For 11 crystals of space group Cm that contain nitrogen I ran r2SCAN calculations in VASP. The table shows the resulting band gaps. All geometries had been relaxed with PBEsol before I ran these calculations. I didn't compute the mean atomic mass. It is simply worked out from the formula.

| crystal | mean atomic mass (u) | band gap (eV) |
|---|---|---|
| Al2InB3N6 | 23.8 | 2.9 |
| Al2GaN3 | 27.6 | 3.9 |
| Al2InBN4 | 29.5 | 2.2 |
| AlInBN3 | 32.4 | 2.2 |
| Al3Ga3AsN5 | 36.3 | 0.0 |
| Y3Al3In2N8 | 43.1 | 1.7 |
| Y3AlGaN5 | 43.3 | 1.4 |
| AlGa3In2N6 | 45.8 | 1.0 |
| Zr5HfN6O3 | 51.1 | 2.1 |
| Zr3Hf3SiC2N3 | 75.3 | 0.0 |
| NbW2CN2 | 83.4 | 0.0 |

The mean band gap is 1.9 eV among the 8 crystals that contain aluminium, against 0.7 eV among those that don't. Crystals with a larger band gap mostly have a lower mean atomic mass, though not in every case. It doesn't hold for every pair. For Zr5HfN6O3 I get a band gap of 2.1 eV and a mean atomic mass of 51.1 u, for Al3Ga3AsN5 a band gap of 0.0 eV and a mean atomic mass of 36.3 u, so Zr5HfN6O3 has the larger band gap but its mean atomic mass is higher.